For 10 crystals of the CsCl type, the table shows lattice parameter a and elastic constant C11. These are results of PET-OMat-S calculations run in UPET 0.3.1.

| crystal | a (Å) | C11 (GPa) |
|---|---|---|
| FeSn | 3.14 | 242 |
| BePd | 2.83 | 225 |
| NiSi | 2.82 | 172 |
| PtSi | 3.07 | 170 |
| ZrNi | 3.21 | 143 |
| NiSn | 3.20 | 115 |
| MgPd | 3.19 | 86 |
| CaPd | 3.54 | 55 |
| MgCd | 3.51 | 35 |
| CaIn | 3.87 | 28 |

CaIn has the largest lattice parameter a in the table, at 3.87 Å, and NiSi the smallest, at 2.82 Å. Crystals with a larger lattice parameter a mostly have a lower elastic constant C11. FeSn and NiSi are an exception. The lattice parameter a of FeSn, 3.14 Å, exceeds that of NiSi, 2.82 Å, yet the elastic constant C11 of FeSn is higher: 242 GPa against 172 GPa. In the series BePd 2.83 Å, MgPd 3.19 Å, CaPd 3.54 Å, one element moves down a group and the lattice parameter a rises at each step.